### Table of mean nearest-neighbour distance and density of states near the Fermi level for films with (001) faces

For 11 films with (001) faces, the table gives the mean nearest-neighbour distance and density of states near the Fermi level as calculated with PBEsol in Quantum ESPRESSO.

```
crystal,crystal structure,film,mean nearest-neighbour distance (Å),DOS within 0.2 eV of the Fermi level (states/eV per atom)
TiTa2C3(001),Immm,14.0 Å,2.16,0.3
PtSn4(001),Ccce,12.8 Å,2.70,0.5
Ni2Pt4Mo3(001),–,"12 Å, Ni at the surface",2.60,1.0
YP(001),rock salt,16.8 Å,2.77,0.1
CoRuMoB4(001),–,"12 Å, Ru at the surface",1.96,0.3
MoP4(001),C2/c,10.8 Å,2.22,0.3
NiPd2RuGe2(001),P-4m2,6.4 Å,2.53,1.1
MnAl12(001),Im-3,11.1 Å,2.61,0.4
CrMoSi2(001),P2_1,14.1 Å,2.39,0.8
TiNiSi(001),Pnma,3.5 Å,2.32,1.2
Zr3CN2(001),I4/mmm,20.8 Å,2.26,0.3
```

- Sorting by density of states near the Fermi level does not bring the mean nearest-neighbour distance values into any clear order.
- The table places TiNiSi(001) at one end of the density of states near the Fermi level range, with 1.2 states/eV per atom, and YP(001) at the other, with 0.1 states/eV per atom.
- A mean density of states near the Fermi level of 1.1 states/eV per atom holds for the 3 crystals that contain nickel, against 0.4 states/eV per atom for the remaining ones.